## Results for films with (11-20) faces that contain selenium, ionisation energy and band gap

For 17 films with (11-20) faces that contain selenium I computed the ionisation energy and band gap with PBEsol in GPAW 26.7.0, and the results are collected in the table below.

| crystal | crystal structure | film | ionisation energy (eV) | band gap (eV) |
|---|---|---|---|---|
| GaCuSeS(11-20) | P3m1 | 3.9 Å | 5.4 | 1.71 |
| Zn2HgTe2Se(11-20) | P3m1 | 8.6 Å | 5.2 | 1.28 |
| Cd2HgTe2Se(11-20) | P3m1 | 6.7 Å | 5.2 | 1.22 |
| MgZn2SeS2(11-20) | P3m1 | 7.8 Å | 6.1 | 2.48 |
| NaBiSeS(11-20) | R3m | 8.2 Å | 4.8 | 1.63 |
| Hg3Te2Se(11-20) | P3m1 | 9.1 Å | 5.0 | 0.63 |
| Cd2TeSe(11-20) | R3m | 11.1 Å | 5.4 | 1.15 |
| NaSbTeSe(11-20) | R3m | 8.4 Å | 4.5 | 0.99 |
| MnCdSeS(11-20) | R3m | 3.8 Å | 4.7 | 0.37 |
| ZnCdSeS(11-20) | R3m | 12.0 Å | 5.7 | 1.43 |
| CdHg2Se3(11-20) | P3m1 | 6.5 Å | 5.4 | 0.92 |
| ZnHgTeSe(11-20) | R3m | 6.5 Å | 5.3 | 1.03 |
| PtTeSe(11-20) | P3m1 | 3.9 Å | 4.2 | 0.00 |
| MgCdSeS(11-20) | – | 8 Å, Se at the surface | 6.0 | 2.04 |
| MgSe(11-20) | wurtzite | 10.5 Å | 6.3 | 2.78 |
| ZnCdSe2(11-20) | P3m1 | 4.1 Å | 6.0 | 2.40 |
| Ge3TeSeS(11-20) | P3m1 | 9.9 Å | 4.7 | 0.54 |

The ionisation energy is highest for MgSe(11-20), at 6.3 eV, and lowest for PtTeSe(11-20), at 4.2 eV. As a rough rule in this table, the ionisation energy is higher for crystals whose band gap is larger, although not every pair follows it. One pair that goes against the trend is NaBiSeS(11-20) and CdHg2Se3(11-20). The band gap is 1.63 eV for NaBiSeS(11-20) and 0.92 eV for CdHg2Se3(11-20), while the ionisation energy is 4.8 eV and 5.4 eV, so the ionisation energy of NaBiSeS(11-20) is lower despite its larger band gap. For the 3 crystals that contain magnesium, the mean ionisation energy is 6.1 eV. The rest of the table averages 5.1 eV.